Calculated outward shift of the neighbours and density of states near the Fermi level of aluminium vacancies

Using the unnamed code with r2SCAN, we calculated the outward shift of the neighbours and density of states near the Fermi level of 16 aluminium vacancies. The results are tabulated here.

| crystal | crystal structure | defect | mean outward shift of neighbours (Å) | DOS within 0.4 eV of the Fermi level (states/eV per atom) |
|---|---|---|---|---|
| TiTaAl2 | P4/mmm | Al vacancy, cell of 31 atoms | 0.0 | 0.603 |
| ThAl8Fe4 | I4/mmm | Al vacancy (14-fold site), cell of 25 atoms | 0.0 | 0.555 |
| TiAl2 | Cmmm | Al vacancy (site 1 of 3), cell of 35 atoms | 0.0 | 0.509 |
| AlIr | P3m1 | Al vacancy (site 3 of 4), −3% biaxial strain in the (0001) plane, cell of 31 atoms | 0.0 | 0.499 |
| TiAl2Ag | P4/mmm | Al vacancy, cell of 31 atoms | 0.0 | 0.474 |
| Al3In | I4/mmm | Al vacancy (site 1 of 2), cell of 35 atoms | 0.0 | 0.422 |
| Al3Ni | Cmmm | Al vacancy (next to 8 Al and 4 Ni), cell of 31 atoms | -0.2 | 0.368 |
| Al4CuPt | R-3m | Al vacancy (10-fold site), cell of 23 atoms | 0.0 | 0.336 |
| HfNbAl6 | C2/m | Al vacancy (next to 8 Al, 2 Hf and 2 Nb), cell of 47 atoms | 0.0 | 0.316 |
| Al6CoNiCu2 | P3m1 | Al vacancy (next to 6 Al, 4 Cu and 1 Ni), cell of 29 atoms | 0.0 | 0.309 |
| Al13Os4 | C2/m | Al vacancy (site 4 of 7), cell of 33 atoms | -0.1 | 0.292 |
| Al10WMo | P312 | Al vacancy (site 5 of 5), cell of 35 atoms | 0.0 | 0.252 |
| Al4Cu9 | P-43m | Al vacancy (11-fold site), cell of 51 atoms | -0.1 | 0.229 |
| Sr2AlMoO6 | Fm-3m | Al vacancy, cell of 39 atoms | 0.1 | 0.141 |
| MgAl3B8 | Pmmm | Al vacancy (site 2 of 2), cell of 47 atoms | 0.0 | 0.101 |
| Zr2Al4C5 | R-3m | Al vacancy (site 1 of 2), cell of 43 atoms | 0.3 | 0.097 |

Across these crystals, density of states near the Fermi level does not follow outward shift of the neighbours in any evident way.